Computed minimum optical phonon frequency, formation energy and volume per atom of crystals that contain germanium

Each row is one of 11 crystals that contain germanium. The columns hold minimum optical phonon frequency, formation energy and volume per atom. The values come from PBE calculations run in GPAW 26.7.0.

```
crystal,min. optical phonon at Γ (cm⁻¹),formation energy (eV/atom),volume per atom (Å³)
GeSnSe2 (R-3m),-65.5,-0.3147,25.08
GeSnS2 (R-3m),-90.7,-0.3050,22.37
MoSiGe (Cmcm),150.5,-0.2956,14.47
RuGe (P2_13),113.5,-0.2681,14.60
GeSnTe2 (R3m),59.5,-0.1803,30.36
ZnCo2Ge (Heusler),183.9,-0.1205,11.85
Ge3N4 (P6_3/m),104.2,0.0094,12.86
Si5Ge (I-4m2),111.7,0.0128,21.02
Si2Ge3Sn (Imm2),64.4,0.0536,24.35
Ni2RuGe (Heusler),140.8,0.0929,12.50
GeSn2Pb (Pmm2),31.2,0.1210,34.81
```

The minimum optical phonon frequency ranges from -90.7 cm⁻¹ for GeSnS2 to 183.9 cm⁻¹ for ZnCo2Ge. A larger volume per atom tends to go with a lower minimum optical phonon frequency. GeSnTe2 and GeSnS2 are one exception to this. The volume per atom of GeSnTe2 is larger (30.36 Å³ against 22.37 Å³). Its minimum optical phonon frequency is higher (59.5 cm⁻¹ against -90.7 cm⁻¹). The mean minimum optical phonon frequency is -0.2 cm⁻¹ for the 5 crystals that contain tin. For the remaining crystals it is 134.1 cm⁻¹.

The table lists imaginary phonon frequencies as negative values. A structure with at least one such value is not stable in this form.